Computed lattice parameter c and volume per atom across crystals of space group P6/mmm

The table lists lattice parameter c and volume per atom for 17 crystals of space group P6/mmm, all calculated with PW91 in GPAW 26.7.0.

<table>
<tr><th>crystal</th><th>c (Å)</th><th>volume per atom (Å³)</th></tr>
<tr><td>ZrB2</td><td>3.54</td><td>10.249</td></tr>
<tr><td>HfB2</td><td>3.50</td><td>9.974</td></tr>
<tr><td>MnB2</td><td>2.95</td><td>7.602</td></tr>
<tr><td>ZrBe5</td><td>3.46</td><td>10.417</td></tr>
<tr><td>LaH2F</td><td>4.67</td><td>17.630</td></tr>
<tr><td>Si2Sn</td><td>4.04</td><td>20.646</td></tr>
<tr><td>ScB2</td><td>3.52</td><td>10.015</td></tr>
<tr><td>HfAl2</td><td>3.11</td><td>17.774</td></tr>
<tr><td>HfC2</td><td>3.22</td><td>9.755</td></tr>
<tr><td>LaPb2</td><td>3.65</td><td>32.218</td></tr>
<tr><td>TiB2</td><td>3.23</td><td>8.560</td></tr>
<tr><td>LaGa2</td><td>4.45</td><td>24.248</td></tr>
<tr><td>LaCu2</td><td>3.85</td><td>20.978</td></tr>
<tr><td>HfGa2</td><td>3.30</td><td>17.638</td></tr>
<tr><td>LaSi2</td><td>4.38</td><td>21.772</td></tr>
<tr><td>HfBe5</td><td>3.45</td><td>10.221</td></tr>
<tr><td>ScBe5</td><td>3.53</td><td>10.425</td></tr>
</table>

In crystals whose lattice parameter c is larger, the volume per atom is mostly larger. Against the trend, ScB2 has a volume per atom of 10.015 Å³, smaller than the 17.774 Å³ of HfAl2, even though its lattice parameter c of 3.52 Å is larger than the 3.11 Å of HfAl2. Averaged over the 5 crystals that contain lanthanum, the volume per atom is 23.369 Å³. The remaining crystals average 11.940 Å³.